Below are the density, formation energy and mean nearest-neighbour distance of 8 crystals of space group Fmmm. The values are results of LDA calculations carried out with SIESTA.

| crystal | density (g/cm³) | formation energy (eV/atom) | mean nearest-neighbour distance (Å) |
|---|---|---|---|
| Zr2CN | 7.130 | -1.748 | 2.29 |
| HfTaSi | 13.124 | -0.706 | 2.62 |
| TaNbSi | 10.727 | -0.596 | 2.58 |
| Pd2SeO | 8.024 | -0.276 | 2.18 |
| W2Mo | 16.689 | -0.001 | 2.71 |
| In3Sn2 | 7.551 | 0.009 | 3.22 |
| AgSnPb | 10.124 | 0.009 | 2.96 |
| CdSnPb | 9.337 | 0.048 | 3.05 |

There is a tendency for the mean nearest-neighbour distance to be larger in crystals whose formation energy is higher. The trend is broken by Pd2SeO and HfTaSi. With -0.276 eV/atom, Pd2SeO has a higher formation energy than HfTaSi with -0.706 eV/atom, but the mean nearest-neighbour distance of Pd2SeO (2.18 Å) is smaller than that of HfTaSi (2.62 Å).